Crystals of space group Pm: bulk modulus, minimum optical phonon frequency, mean nearest-neighbour distance and shear modulus

For 16 crystals of space group Pm, the bulk modulus, minimum optical phonon frequency, mean nearest-neighbour distance and shear modulus given here were calculated with PET-OMat-S, using UPET 0.3.1.

| crystal | bulk modulus (GPa) | min. optical phonon at Γ (cm⁻¹) | mean nearest-neighbour distance (Å) | shear modulus (GPa) |
|---|---|---|---|---|
| Si8GeC7 | 177 | 118 | 1.920 | 144 |
| Al2Ga2PN3 | 134 | 131 | 1.980 | 82 |
| AlAuIr3B7 | 215 | 39 | 2.000 | 35 |
| La2ScAlO6 | 89 | 81 | 2.002 | 41 |
| FePt3B4 | 242 | 72 | 2.009 | 52 |
| Ge12SnC3 | 72 | 31 | 2.190 | 40 |
| Co4Ni4Si3Ge | 200 | 118 | 2.317 | 80 |
| TaCo4Ni3Si4 | 190 | 65 | 2.341 | 59 |
| HfNi2PtSi4 | 150 | 89 | 2.374 | 42 |
| Ni3PtGe4 | 132 | 79 | 2.398 | 47 |
| PdPtIr2Si4 | 186 | 65 | 2.424 | 82 |
| Co6NiPd | 166 | 80 | 2.478 | 91 |
| Pd4SiGe3 | 127 | 84 | 2.502 | 44 |
| Ga6Sb3As2P | 52 | 41 | 2.510 | 33 |
| Nb3IrSi4 | 187 | 65 | 2.528 | 57 |
| ScNbNi2 | 139 | 145 | 2.625 | 37 |

The mean nearest-neighbour distance does not appear to follow the shear modulus in any systematic way for the crystals listed here. Among the crystals listed, ScNbNi2 has the largest mean nearest-neighbour distance, at 2.625 Å, and Si8GeC7 the smallest, at 1.920 Å.